**Results for elemental crystals: density and volume per atom**

Each row gives density and volume per atom for one of 8 elemental crystals. The values come from rev-vdW-DF2 calculations in VASP.

\begin{tabular}{lrrr}
\hline
crystal & structure & density (g/cm³) & volume per atom (Å³) \\
\hline
I & I4/mmm & 5.56 & 37.9 \\
Cl & Cmce & 2.30 & 25.6 \\
Se & R-3m & 5.14 & 25.5 \\
Se & P3\_121 & 5.20 & 25.2 \\
As & Cmce & 5.42 & 23.0 \\
P & P-3m1 & 2.70 & 19.1 \\
H & Cmmm & 0.12 & 14.1 \\
Cu & P6\_3/mmc & 9.00 & 11.7 \\
\hline
\end{tabular}

The volume per atom ranges from 11.7 Å³ for Cu to 37.9 Å³ for I. For these crystals, the density and the volume per atom appear unrelated. The relation used here is simple. Density is the mean atomic mass in u divided by the volume per atom in Å³, times 1.6605 for g/cm³.